Table of volume per atom and density for crystals of space group P3m1 that contain sulfur

Listed below are 9 crystals of space group P3m1 that contain sulfur together with their volume per atom and density. All values were calculated with PBE+D3(BJ) using GPAW 26.7.0.

| crystal | volume per atom (Å³) | density (g/cm³) |
|---|---|---|
| K4Ga4Se7S | 29.35 | 3.6 |
| Hf2Te2SeS | 25.76 | 7.8 |
| Mg2SeS | 23.98 | 2.8 |
| Sn4Se7S | 23.85 | 6.1 |
| Hf2TeSeS2 | 23.84 | 7.3 |
| PtSn2Se2S4 | 21.67 | 6.1 |
| Ta2Pt3Se9S | 20.73 | 9.0 |
| TaMo3Se2S6 | 18.23 | 6.2 |
| TiWMo2S8 | 17.50 | 5.4 |

The density of Ta2Pt3Se9S, 9.0 g/cm³, is the highest value in the table. At the other end, 2.8 g/cm³ is obtained for Mg2SeS. When the volume per atom and the density are compared across the table, no consistent relation is found. Mean atomic mass divided by volume per atom gives the density. When u and Å³ are used, multiplication by 1.6605 yields g/cm³. Mg2SeS and Hf2TeSeS2 are almost alike in volume per atom (23.98 Å³, 23.84 Å³) but clearly apart in density (2.8 g/cm³, 7.3 g/cm³).